Minimum optical phonon frequency, maximum zone-centre phonon frequency without LO shift and effective electron mass of crystals that contain fluorine

I calculated minimum optical phonon frequency, maximum zone-centre phonon frequency without LO shift and effective electron mass for 13 crystals that contain fluorine with PBEsol, using GPAW 26.7.0. The results are collected in the table below.

| crystal | structure | min. optical phonon at Γ (cm⁻¹) | max. phonon at Γ, no LO shift (cm⁻¹) | electron mass (mₑ) |
|---|---|---|---|---|
| CsKF2 | P4/mmm | −28.1 | 206.4 | 0.48 |
| SrCdSbF | P4/nmm | 56.3 | 234.1 | 0.20 |
| CsAgF2 | P4/mmm | −171.0 | 288.2 | 0.42 |
| SrPbF4 | R-3m | 65.7 | 302.2 | 0.59 |
| Cs2CuBiF6 | Fm-3m | 66.7 | 377.4 | 0.80 |
| RbIF2 | R-3m | −31.8 | 444.7 | 1.41 |
| MgZnF4 | Cmmm | 65.7 | 513.1 | 0.50 |
| Mg3ZnF8 | Pmmm | 66.4 | 517.4 | 0.55 |
| Ca2NF | P-3m1 | −25.8 | 521.5 | 0.36 |
| CsKHfF6 | P3m1 | −42.2 | 584.7 | 0.56 |
| HfSnN2F2 | P-4m2 | 88.1 | 603.8 | 0.34 |
| K2GeF6 | Fm-3m | 23.9 | 609.3 | 0.68 |
| K4HF3 | P4/mmm | 60.2 | 716.2 | 0.63 |

In this table, knowing the maximum zone-centre phonon frequency without LO shift of a crystal tells me little about its effective electron mass. Any frequency below zero in the following table stands for an imaginary phonon mode. When I find one, I conclude that the structure is not stable in this form.